This table reports the band gap and mean nearest-neighbour distance of 21 crystals of space group I-4m2, calculated with PBE+D3 using CP2K 2026.2. As for the mean atomic mass, it is fixed by the formula and does not depend on the calculations.

| crystal | mean atomic mass (u) | band gap (eV) | mean nearest-neighbour distance (Å) |
|---|---|---|---|
| Al3SbP2 | 44.11 | 1.09 | 2.445 |
| Ga4InP5 | 54.86 | 1.23 | 2.400 |
| AlIn2P3 | 58.26 | 1.20 | 2.475 |
| Al3SbAs2 | 58.76 | 1.14 | 2.520 |
| Ga3As2N | 62.17 | 0.00 | 2.269 |
| AlGa2As3 | 65.20 | 0.71 | 2.470 |
| GaIn2P3 | 65.38 | 0.66 | 2.482 |
| AlIn2AsP2 | 65.58 | 0.79 | 2.501 |
| Al3Ga4SbAs6 | 66.51 | 0.61 | 2.497 |
| Ga2InAs3 | 79.84 | 0.00 | 2.517 |
| Ga3SbAs2 | 80.13 | 0.00 | 2.528 |
| LaGa3Cu | 82.33 | 0.00 | 2.667 |
| AlIn4As5 | 86.09 | 0.00 | 2.612 |
| LaGa3Ag | 91.19 | 0.00 | 2.703 |
| Ga4InSb5 | 100.25 | 0.00 | 2.707 |
| In3SbAs2 | 102.68 | 0.00 | 2.710 |
| MgCd2Te3 | 105.32 | 1.19 | 2.821 |
| GaIn2Sb3 | 110.77 | 0.00 | 2.781 |
| Zn2HgTe2Se | 110.92 | 0.15 | 2.612 |
| Cd2HgTe2Se | 126.60 | 0.00 | 2.758 |
| MgHg2Te3 | 134.71 | 0.28 | 2.824 |

In most cases, a larger mean nearest-neighbour distance goes together with a higher mean atomic mass. Compared with Zn2HgTe2Se, Ga4InSb5 has a larger mean nearest-neighbour distance (2.707 Å vs. 2.612 Å) and still a lower mean atomic mass (100.25 u vs. 110.92 u), contrary to the trend. Al3SbAs2 and GaIn2P3 provide a further exception: with 2.520 Å, the mean nearest-neighbour distance of Al3SbAs2 is larger than the 2.482 Å of GaIn2P3, while the mean atomic mass of Al3SbAs2, at 58.76 u, is lower than that of GaIn2P3 (65.38 u). Across the table, the mean nearest-neighbour distance ranges from 2.269 Å for Ga3As2N to 2.824 Å for MgHg2Te3. Compared with measurement, band gaps from PBE+D3 are usually too small.